For 7 crystals of space group P3m1 that contain selenium, the table reports the density and mean nearest-neighbour distance. These are calculated values: UPET was used with PET-OMat-S+D3(BJ) throughout. The mean atomic mass in the table is not a result of the calculations. It follows directly from the chemical formula.

| crystal | density (g/cm³) | mean nearest-neighbour distance (Å) | mean atomic mass (u) |
|---|---|---|---|
| Al2Tl2Se3S | 5.82 | 2.5595 | 91.5 |
| Mo2TeSeS2 | 6.59 | 2.4792 | 77.1 |
| Mo4Se3S5 | 5.91 | 2.4308 | 65.1 |
| Al4SeS3 | 2.65 | 2.3481 | 35.4 |
| Ga5In3Te3Se5 | 5.41 | 2.5941 | 91.9 |
| HgPbSe2 | 7.37 | 2.7240 | 141.4 |
| Mo4Se7S | 6.89 | 2.5050 | 80.7 |

The order of the crystals by mean nearest-neighbour distance is the same as their order by mean atomic mass, for every crystal in the table. Of all crystals in the table, HgPbSe2 has the largest mean nearest-neighbour distance (2.7240 Å) and Al4SeS3 the smallest (2.3481 Å).